The following table gives calculated values of formation energy and net spin moment per atom for 16 crystals of space group F-43m. The calculations were carried out in VASP at the PBE level. The column giving the mean atomic mass is determined by the formula of each crystal rather than by the calculations.

| crystal | formation energy (eV/atom) | net moment per atom (μB) | mean atomic mass (u) |
|---|---|---|---|
| FeCoAgPb | 0.52 | 1.08 | 107.46 |
| Fe4Cu13Si4 | 0.12 | 0.30 | 55.32 |
| VFe21WC6 | −0.01 | 1.21 | 51.02 |
| Mn4Al7Ga6Ge4 | −0.08 | 0.07 | 53.21 |
| Cr4Al13As4 | −0.10 | 0.00 | 40.88 |
| La4MgCo | −0.12 | 0.00 | 106.48 |
| V4Al13Ge4 | −0.16 | 0.00 | 40.24 |
| Y4MgNi | −0.21 | 0.00 | 73.10 |
| Al13Co4Si4 | −0.22 | 0.00 | 33.28 |
| Lu4CdNi | −0.33 | 0.00 | 145.16 |
| LaScCrGa6 | −0.40 | 0.19 | 72.69 |
| VCr4CuS8 | −0.67 | 0.71 | 41.35 |
| MgMn4O8 | −1.87 | 0.77 | 28.62 |
| LiTi4TlO8 | −2.52 | 0.06 | 37.91 |
| CaNdTaZnO6 | −2.60 | 0.30 | 52.66 |
| RbLiTi4O8 | −2.61 | 0.05 | 29.42 |

Averaged over the 3 crystals that contain iron, the net spin moment per atom comes to 0.86 μB, compared with 0.17 μB for the others. The values of formation energy give no useful indication of the net spin moment per atom within this set of crystals.